Density and Fermi velocity computed for crystals of three elements

We calculated the density and Fermi velocity of 7 crystals of three elements with PBE, using GPAW. The results are listed below.

```
crystal,structure,density (g/cm³),mean Fermi velocity (×10⁵ m/s)
TiVSi2,Cmmm,4.64,3.3
NbW2Mo,Pmmm,14.08,7.5
Zn2AuPd,Heusler,11.79,11.3
NbVN2,P3m1,5.96,2.6
NbWSb2,P-6m2,10.49,3.3
LiIn2Ru,Heusler,8.12,6.3
Co2RhRu,P4/mmm,10.77,3.3
```

Compared pair by pair, the crystal whose density is higher usually has the higher Fermi velocity too. Co2RhRu and LiIn2Ru go against this tendency. Co2RhRu has the higher density (10.77 g/cm³ against 8.12 g/cm³), yet its Fermi velocity is lower: 3.3 ×10⁵ m/s against 6.3 ×10⁵ m/s. The density is highest for NbW2Mo, at 14.08 g/cm³, and lowest for TiVSi2, at 4.64 g/cm³.

Measured volumes are usually slightly smaller than those from PBE, so the calculated densities are slightly low.